Crystals that contain bromine: volume per atom, density and minimum direct gap

Calculations with r2SCAN+D3(BJ) in VASP supply the volume per atom, density and minimum direct gap of 15 crystals that contain bromine, which the following table sets side by side. The formula alone fixes the mean atomic mass, so this column is not a computed result.

| crystal | structure | volume per atom (Å³) | density (g/cm³) | mean atomic mass (u) | minimum direct gap (eV) |
|---|---|---|---|---|---|
| H3CBr | P2_1/c | 13.3 | 2.372 | 18.99 | 4.870 |
| H6C6Br3N | P2_1/m | 13.7 | 2.512 | 20.74 | 3.741 |
| Na4BrCl3 | Pm-3m | 22.5 | 2.570 | 34.78 | 5.803 |
| HBr | P6_3/mmc | 17.4 | 3.851 | 40.46 | 1.443 |
| ZnCdBr2Cl2 | Cm | 25.0 | 4.528 | 68.08 | 3.977 |
| CuBr | P4/nmm | 21.2 | 5.625 | 71.72 | 1.367 |
| SnBr4 | P-43m | 36.4 | 3.995 | 87.67 | 2.397 |
| InBr3 | P2_1/c | 34.3 | 4.295 | 88.63 | 2.970 |
| ZrPbBr6 | P312 | 35.1 | 4.600 | 97.23 | 2.951 |
| CsBr | P6_3/mmc | 59.5 | 2.969 | 106.41 | 4.677 |
| CsBr | zinc blende | 66.7 | 2.649 | 106.41 | 4.776 |
| BiBr3 | P6_322 | 33.6 | 5.551 | 112.17 | 2.556 |
| BiBr3 | P2_1/c | 35.7 | 5.219 | 112.17 | 3.076 |
| MoTe4Br | P-1 | 30.4 | 6.249 | 114.38 | 1.020 |
| HgBr2 | P4_2/nmc | 33.0 | 6.037 | 120.13 | 1.690 |

The largest minimum direct gap belongs to Na4BrCl3 (5.803 eV) and the smallest to MoTe4Br (1.020 eV). Sort the crystals by density, and their minimum direct gaps mostly run the other way. The trend does not hold for BiBr3 (P2_1/c) and HBr. The density of BiBr3 (P2_1/c) (5.219 g/cm³) exceeds that of HBr (3.851 g/cm³), while the minimum direct gap of BiBr3 (P2_1/c) (3.076 eV) is larger than the 1.443 eV of HBr.